Calculations with LDA in GPAW 26.7.0 with local orbitals were performed for 6 single layers that contain sulfur, and the resulting density of states near the Fermi level and work function are collected in the table below. The crystal structures had been relaxed with PBE before these calculations.

| crystal | DOS within 0.2 eV of the Fermi level (states/eV per atom) | work function (eV) |
|---|---|---|
| ReWS4 | 0.546 | 4.542 |
| ReMoS4 | 0.565 | 4.743 |
| Zr2VSe2S4 | 0.507 | 5.964 |
| TiReS4 | 0.304 | 6.097 |
| TaMoS4 | 0.441 | 6.256 |
| NbMoS4 | 0.482 | 6.314 |

The largest work function in the table is found for NbMoS4 (6.314 eV), the smallest for ReWS4 (4.542 eV). A higher density of states near the Fermi level tends to go with a smaller work function in this table. An exception is found in NbMoS4 and TiReS4: NbMoS4 has the higher density of states near the Fermi level of the two (0.482 states/eV per atom against 0.304 states/eV per atom), yet its work function is larger than that of TiReS4 (6.314 eV against 6.097 eV). The mean work function is 5.127 eV among the 3 crystals that contain rhenium and 6.178 eV among those that do not.